We look at 10 crystals of the CsCl type. Their transverse speed of sound, lattice parameter a and shear modulus were calculated with SevenNet-l3i5. The code was SevenNet.

| crystal | transverse speed of sound (km/s) | a (Å) | shear modulus (GPa) |
|---|---|---|---|
| MnSi | 3.20 | 2.82 | 63 |
| MnNi | 2.90 | 2.92 | 64 |
| AlRu | 2.87 | 3.01 | 65 |
| TiMo | 2.50 | 3.17 | 47 |
| NbMo | 2.13 | 3.24 | 42 |
| HfCu | 1.68 | 3.24 | 34 |
| LuAu | 1.23 | 3.53 | 21 |
| SrTl | 1.10 | 4.11 | 8 |
| TaNb | 0.92 | 3.32 | 10 |
| InPd | 0.85 | 3.31 | 7 |

Lattice parameter a and transverse speed of sound tend to move in opposite directions. Where the lattice parameter a is larger, the transverse speed of sound is usually lower. Compare LuAu with InPd. LuAu has the larger lattice parameter a: 3.53 Å against 3.31 Å. Its transverse speed of sound is higher, though: 1.23 km/s against 0.85 km/s. SrTl has the largest lattice parameter a, at 4.11 Å. MnSi has the smallest, at 2.82 Å.